For 14 crystals of three elements the calculated elastic constant C12 and elastic constant C33 are given below. The calculations used PET-OMat-S and were run in UPET.

\begin{tabular}{lrrr}
\hline
crystal & structure & C12 (GPa) & C33 (GPa) \\
\hline
Ba2HfTe4 & I4/mmm & 14.7 & 67 \\
CsLiCl2 & P4/nmm & 24.4 & 29 \\
CuInS2 & P-4m2 & 32.3 & 83 \\
ZnFeTe2 & P-3m1 & 46.3 & 93 \\
ZnAlGa & R-3m & 49.5 & 84 \\
YMn2Al3 & P6/mmm & 58.7 & 177 \\
YTi2Si2 & P-3m1 & 71.7 & 146 \\
TiAl2Co2 & I4/mmm & 74.4 & 176 \\
Cr2WN3 & P-6m2 & 85.9 & 668 \\
Si2GeC3 & P6\_3mc & 98.3 & 488 \\
Cu2AgPt & R-3m & 114.1 & 225 \\
Al2NiCu & P4mm & 133.9 & 226 \\
HfTaC2 & P-6m2 & 232.6 & 546 \\
Ti3Ta5C4 & P3m1 & 239.4 & 337 \\
\hline
\end{tabular}

Of all entries, Cr2WN3 shows the highest elastic constant C33 (668 GPa) and CsLiCl2 the lowest (29 GPa). On the whole, the elastic constant C33 rises with the elastic constant C12: where the elastic constant C12 is higher, the elastic constant C33 is mostly higher too. For Al2NiCu and Cr2WN3 the order is different: Al2NiCu has the higher elastic constant C12 (133.9 GPa versus 85.9 GPa), while its elastic constant C33 (226 GPa) is lower than that of Cr2WN3 (668 GPa).